# Effective electron masses of crystals of space group P3m1

For 10 crystals of space group P3m1 I have put together the effective electron masses below. None of these numbers are measured. They come from r2SCAN+rVV10 calculations run in VASP. For the crystal structures, a relaxation with another method, PBE+D3(BJ), was done first. Only the mean atomic mass is not a calculated value here. It is taken from the formula of each crystal.

```
crystal       mean atomic mass (u)  electron mass (mₑ)
Al4TeSeS2                    47.33               0.768
Ga4TeSeS2                    68.70               0.164
Sn2SeS3                      68.76               0.347
Al2Ga2Te2SeS                 69.96               0.383
In4Se3S                      91.03               0.117
In4TeSeS2                    91.25               0.107
GaIn3Se4                     91.26               0.108
WMoSe3S                      91.46               0.523
Pt2SeS3                      94.22               0.281
W3MoSe6S2                    98.78               0.506
```

Al4TeSeS2 has the largest effective electron mass in the table, at 0.768 mₑ. The smallest effective electron mass belongs to In4TeSeS2, at 0.107 mₑ. In this table the mean atomic mass and the effective electron mass show no clear relation to each other.